# Electron affinity and mean nearest-neighbour distance of films with (11-20) faces

Each row of the table is one of 9 films with (11-20) faces. The columns give the electron affinity and mean nearest-neighbour distance. These are results of PBEsol calculations in GPAW 26.7.0.

| crystal | crystal structure | film | electron affinity (eV) | mean nearest-neighbour distance (Å) |
|---|---|---|---|---|
| SrCaAl4Si4(11-20) | – | 8 Å, Sr at the surface | 3.24 | 2.57 |
| MgCdTe2(11-20) | R3m | 4.6 Å | 3.27 | 2.72 |
| Mg2AsI(11-20) | R3m | 4.4 Å | 3.37 | 2.56 |
| CaGe2(11-20) | P6_3mc | 8.0 Å | 3.81 | 2.64 |
| Al2AsP(11-20) | P3m1 | 3.9 Å | 3.82 | 2.33 |
| In2AsP(11-20) | R3m | 8.5 Å | 4.01 | 2.55 |
| AlBAs2(11-20) | R3m | 3.7 Å | 4.08 | 2.10 |
| CuAgBr2(11-20) | R3m | 8.1 Å | 4.31 | 2.44 |
| In2CS(11-20) | P3m1 | 7.6 Å | 4.47 | 2.23 |

MgCdTe2(11-20) has the largest mean nearest-neighbour distance, with 2.72 Å. AlBAs2(11-20) has the smallest, with 2.10 Å. Crystals with a larger electron affinity mostly have a smaller mean nearest-neighbour distance. Compare MgCdTe2(11-20) with SrCaAl4Si4(11-20). MgCdTe2(11-20) has an electron affinity of 3.27 eV, SrCaAl4Si4(11-20) one of 3.24 eV. Still, MgCdTe2(11-20) has a larger mean nearest-neighbour distance, with 2.72 Å against 2.57 Å.